We calculated the densities of states near the Fermi level of 7 crystals that contain palladium with LDA in Quantum ESPRESSO. The results are collected in the table below. The column with the mean atomic mass was not calculated. It is obtained from the formula of each crystal.

```
crystal     structure  DOS within 0.2 eV of the Fermi level (states/eV per atom)  mean atomic mass (u)
Pd3PbTe4         Pmmm                                                      0.344                   130
In3Pd2          P-3m1                                                      0.277                   111
Pd3PbSe4         Pmmm                                                      0.417                   105
CaPd5          P6/mmm                                                      0.827                    95
Ni2PdPtGe4         Pm                                                      0.352                    89
LiCdPdSn        F-43m                                                      0.244                    86
Pd2Si        P6_3/mmc                                                      0.445                    80
```

There is no clear trend linking the mean atomic mass to the density of states near the Fermi level in this set of crystals. The highest density of states near the Fermi level in the table belongs to CaPd5 (0.827 states/eV per atom), and the lowest to LiCdPdSn (0.244 states/eV per atom).